## The volume per atom and net spin moment per atom of crystals of three elements

The values in the table were not taken from experiment but calculated with PBE+U in VASP 6.6.1: they gave the volume per atom and net spin moment per atom of 9 crystals of three elements. We obtained the mean atomic mass from the formula of each crystal, not from the calculations.

\begin{tabular}{lrrrr}
\hline
crystal & structure & volume per atom (Å³) & net moment per atom (μB) & mean atomic mass (u) \\
\hline
Gd12In3Fe2 & I4/mmm & 28.6 & 5.15 & 138 \\
EuRh3Ge2 & Imma & 17.8 & 1.16 & 101 \\
Eu2CrGa8 & P4/mmm & 20.7 & 1.03 & 83 \\
Mn2Ag6O7 & P2/c & 15.0 & 0.40 & 58 \\
Ni6GeO8 & P6\_3mc & 16.0 & 0.00 & 37 \\
RbFeF4 & Pmmn & 16.2 & 0.00 & 36 \\
Rb2Mn4O9 & P4\_2/m & 16.5 & 0.80 & 36 \\
Fe4GeO7 & P3 & 11.3 & 0.08 & 34 \\
K3V3O8 & P-3m1 & 15.5 & 0.00 & 28 \\
\hline
\end{tabular}

The largest volume per atom in the table belonged to Gd12In3Fe2, at 28.6 Å³, while Fe4GeO7 had the smallest volume per atom, at 11.3 Å³. When the crystals were compared by mean atomic mass and by volume per atom, a higher mean atomic mass was mostly matched by a larger volume per atom. Comparing Mn2Ag6O7 with RbFeF4 gave a counterexample. The mean atomic mass of Mn2Ag6O7, 58 u, was higher than that of RbFeF4, 36 u, whereas its volume per atom, 15.0 Å³, was smaller than the 16.2 Å³ found for RbFeF4. For the 5 entries that contain oxygen, the mean volume per atom came to 14.9 Å³, whereas the other entries gave 20.8 Å³.